We have now calculated the density and formation energy for 10 crystals of space group Pmc2_1, using PET-OMAD-S in UPET, and the results are collected in the table.

| crystal | density (g/cm³) | formation energy (eV/atom) |
|---|---|---|
| ZrTiSi2 | 5.06 | −0.9080 |
| HfTiSi2 | 7.47 | −0.8539 |
| HfTi3Si4 | 5.96 | −0.8503 |
| KHS | 1.31 | −0.7515 |
| Pt2MoSi3 | 10.86 | −0.6961 |
| Ti2SiC | 4.84 | −0.6044 |
| Zr2SiC | 6.45 | −0.5821 |
| TiPdSi2 | 6.04 | −0.5584 |
| Hf2SiC | 11.88 | −0.4818 |
| ZnCdTe2 | 5.80 | −0.3832 |

The formation energy ranges from −0.9080 eV/atom for ZrTiSi2 up to −0.3832 eV/atom for ZnCdTe2. Put side by side, the formation energy and density values show no clear pattern. The series Ti2SiC −0.6044 eV/atom, Zr2SiC −0.5821 eV/atom, Hf2SiC −0.4818 eV/atom changes one element down a group, and the formation energy goes up every time. Splitting the table, we find a mean formation energy of −0.7550 eV/atom for the 5 crystals that contain titanium and −0.5789 eV/atom for the others.